## Density, formation energy and lattice parameter a for crystals of space group P-43m that contain selenium

This page collects calculated density, formation energy and lattice parameter a for 9 crystals of space group P-43m that contain selenium. The calculations used PET-OMAD-S as implemented in UPET. Unlike the other columns, the mean atomic mass needs no calculation and follows from the formula.

```
crystal	density (g/cm³)	mean atomic mass (u)	formation energy (eV/atom)	a (Å)
Cs4TiSe4	4.2	99.49	-1.214	7.0655
HgPb3Se4	6.6	142.26	-0.247	6.6074
HfTi3Se8	6.2	79.49	-0.824	6.3307
Hg3PbSe4	7.5	140.61	-0.203	6.2906
Mg4TeSe3	3.4	57.72	-1.104	6.0616
Mg3ZnSe4	3.7	56.77	-1.067	5.8622
Zn4TeSe3	5.5	78.25	-0.589	5.7484
Cu3PSe4	5.6	67.19	-0.127	5.4307
Be4Se3S	3.9	38.13	-0.877	5.0581
```

The largest lattice parameter a in the table belongs to Cs4TiSe4 (7.0655 Å), the smallest to Be4Se3S (5.0581 Å). Sorting by lattice parameter a roughly sorts by mean atomic mass too: a larger lattice parameter a mostly goes with a higher mean atomic mass.

The tendency does not hold for Mg4TeSe3 and Zn4TeSe3. With a lattice parameter a of 6.0616 Å against 5.7484 Å, Mg4TeSe3 still has a mean atomic mass of 57.72 u, which is lower than the 78.25 u of Zn4TeSe3. Close in lattice parameter a (6.3307 Å against 6.2906 Å), HfTi3Se8 and Hg3PbSe4 still differ clearly in mean atomic mass (79.49 u against 140.61 u).